**Results on mean nearest-neighbour distance, work function and density of states near the Fermi level for films with (111) faces that contain tungsten**

The following table gives calculated values for 7 films with (111) faces that contain tungsten. The mean nearest-neighbour distance, work function and density of states near the Fermi level were computed with PBEsol, and all runs were performed with GPAW.

| crystal | crystal structure | film | mean nearest-neighbour distance (Å) | work function (eV) | DOS within 0.2 eV of the Fermi level (states/eV per atom) |
|---|---|---|---|---|---|
| Fe3W(111) | Cu3Au type | 6.2 Å | 2.50 | 5.3 | 1.285 |
| Ni3W2Si4(111) | – | 9 Å, W at the surface | 2.31 | 4.7 | 0.878 |
| Co3W2Si4(111) | – | 9 Å, W at the surface | 2.31 | 4.4 | 0.448 |
| W2Mo9(111) | – | 10 Å, W at the surface | 2.57 | 4.3 | 0.693 |
| W2Mo7(111) | – | 8 Å, W at the surface | 2.55 | 4.3 | 0.670 |
| W(111) | bcc | 14.6 Å | 2.63 | 4.3 | 0.434 |
| Rb2WCl6(111) | Fm-3m | 22.7 Å | 2.60 | 4.0 | 1.181 |

Where the mean nearest-neighbour distance is larger, the work function is usually smaller. The comparison of Fe3W(111) with Co3W2Si4(111) runs against this tendency. Although the mean nearest-neighbour distance of Fe3W(111) is larger, at 2.50 Å compared with 2.31 Å, its work function of 5.3 eV is larger than the 4.4 eV of Co3W2Si4(111).